For this sheet I ran PBE calculations in the unnamed code on 16 point defects in crystals that contain silicon. The table gives the resulting distance to the site's neighbours and change in volume per atom.

```
crystal      crystal structure                      defect  mean distance to neighbours (Å)  change in volume (%)
SiGe3Sn2                  P3m1  Bi-doped, cell of 36 atoms                             2.82                 0.922
NiPtSiGe                    Pm  Ga-doped, cell of 32 atoms                             2.71                 0.984
Ni3PtSi2Ge2               Amm2  Zn-doped, cell of 32 atoms                             2.70                 1.717
Si7Ge4Sn                    Cm  Sb-doped, cell of 24 atoms                             2.67                 2.177
PtIrSi2                 Pmn2_1                    12.5% Ru                             2.66                -0.274
NiPdSiGe                Pmn2_1  Ga-doped, cell of 32 atoms                             2.61                 0.502
LaRu3Si2                P6/mmm                      25% Ga                             2.53                 1.184
V5Si3                 P6_3/mcm  Mo-doped, cell of 32 atoms                             2.52                 0.852
SiGe                  wurtzite  As-doped, cell of 48 atoms                             2.46                 0.151
Si3Ge                     P3m1                    11.1% As                             2.45                -0.039
Si5Ge3SnC3                  Cm                     16.7% P                             2.41                -0.758
ScInSi2O7                   C2  Cd-doped, cell of 44 atoms                             2.35                 0.937
Si                     diamond   B-doped, cell of 54 atoms                             2.10                -1.669
Si7Sn                    P-43m   B-doped, cell of 32 atoms                             2.09                -2.893
In2SiGeO7                   Cm  Ga-doped, cell of 44 atoms                             2.05                -1.951
Si6GeC5                     Cm                    5.56% Ga                             1.98                 0.335
```

In most cases, the crystal with the larger change in volume per atom also has the larger distance to the site's neighbours. One counterexample is Cd-doped ScInSi2O7 compared with PtIrSi2 with 12.5% Ru. Its change in volume per atom is larger (0.937 % versus -0.274 %), while its distance to the site's neighbours is smaller (2.35 Å versus 2.66 Å). I find the largest change in volume per atom for Sb-doped Si7Ge4Sn (2.177 %) and the smallest for B-doped Si7Sn (-2.893 %).